The 12 crystals of four elements in the table below were treated with SevenNet-l3i5 in SevenNet, and their calculated volume per atom and formation energy are listed.

```
crystal              volume per atom (Å³)  formation energy (eV/atom)
CsAlSiO4 (Pna2_1)                    17.0                      -2.801
SnPbSeS (P4/mmm)                     27.4                      -0.481
AlGaIn2N4 (R3m)                      13.6                      -0.356
K2TaBiO6 (Fm-3m)                     14.1                      -1.871
MgAlHC (P4/mmm)                       9.6                       0.048
BaAl2SnO6 (I-42m)                    11.3                      -2.319
CaCdS2O8 (Amm2)                      13.0                      -1.777
Ba2ZrSnO6 (Fm-3m)                    15.0                      -2.735
Sr3ZrHfO7 (I4mm)                     15.2                      -3.194
ZrHfSi2O8 (Cm)                       12.0                      -2.919
Lu2AlGaO6 (Cm)                       12.0                      -2.908
AlGa2SbAs2 (Pmn2_1)                  25.7                      -0.301
```

The highest formation energy in the table is that of MgAlHC (0.048 eV/atom), and the lowest is that of Sr3ZrHfO7 (-3.194 eV/atom). No clear relationship between the formation energy and the volume per atom is apparent in this table. The mean formation energy is -2.566 eV/atom for the 8 crystals that contain oxygen and -0.272 eV/atom for those that do not.